# Volume per atom, degree of spin polarisation near the Fermi level and density across a set of crystals that contain cobalt

Below are the volume per atom, degree of spin polarisation near the Fermi level and density of 15 crystals that contain cobalt. All values were calculated with PBEsol using VASP.

```
crystal            volume per atom (Å³)  degree of spin polarisation (%)  density (g/cm³)
Co2Cu3AgSb2 (R3m)                15.040                                9            9.107
CoRuMo2 (P3m1)                   13.720                               10           10.648
MnFeCo2Ni (Fmm2)                 10.632                               15            8.976
CoPO3 (P4mm)                      9.925                               20            4.614
CoPtMo6 (Pm-3)                   14.725                               21           11.696
MnCo4Ni3 (P-4m2)                 10.605                               31            9.135
Fe3CoNi (Fmm2)                   10.903                               41            8.686
Co2WSi (Heusler)                 11.810                               45           11.593
InCo3Au3Sn (Pmm2)                16.848                               53           12.335
CoCuAg (P3m1)                    12.967                               64            9.832
Fe3CoAu2 (P3m1)                  13.487                               71           12.731
Co4NiPd3 (Amm2)                  12.128                               71           10.503
CoBr3 (ReO3 type)                28.764                               75            4.310
CoCl3 (ReO3 type)                23.551                               79            2.913
ZrCoN2 (R-3m)                     9.769                               85            7.571
```

ZrCoN2 comes out on top for degree of spin polarisation near the Fermi level with 85 %, while Co2Cu3AgSb2 sits at the bottom with 9 %. Across these crystals, the density does not follow the degree of spin polarisation near the Fermi level in any obvious direction.